### Crystals that contain tungsten: volume per atom, formation energy and density

For 9 crystals that contain tungsten, we calculated the volume per atom, formation energy and density with r2SCAN as implemented in VASP.

```
crystal           volume per atom (Å³)  formation energy (eV/atom)  density (g/cm³)
K2WBrCl5 (I4mm)                  26.90                     −1.4810              3.6
K2WBr5Cl (I4mm)                  30.28                     −1.3077              4.2
WMoO6 (P4mm)                     14.03                     −2.1751              5.6
WMoO6 (C2/m)                     13.06                     −2.1468              6.0
KNbCdWO6 (F-43m)                 12.47                     −2.2404              7.0
ZrAlWC (P3m1)                    14.94                     −0.4177              8.7
W3MoSi7Ge (Pmm2)                 13.62                     −0.2815              9.3
WSiGe (Amm2)                     14.24                     −0.0610             11.1
NbW2Mo (Pm)                      16.30                     −0.0650             14.2
```

The highest density in the table belongs to NbW2Mo, at 14.2 g/cm³, and the lowest density to K2WBrCl5, at 3.6 g/cm³. On the whole, the formation energy and the density rise together, with a higher formation energy mostly matching a higher density. K2WBrCl5 and KNbCdWO6 run against this tendency. K2WBrCl5 has the higher formation energy of the two (−1.4810 eV/atom against −2.2404 eV/atom), yet its density is lower (3.6 g/cm³ against 7.0 g/cm³). A further exception is found for K2WBr5Cl relative to WMoO6 (C2/m). Its formation energy of −1.3077 eV/atom is higher than the value of −2.1468 eV/atom for WMoO6 (C2/m). Its density, however, is lower, at 4.2 g/cm³ compared with 6.0 g/cm³. Separating the 3 crystals that contain potassium from the rest gives mean density values of 4.9 g/cm³ and 9.2 g/cm³, respectively.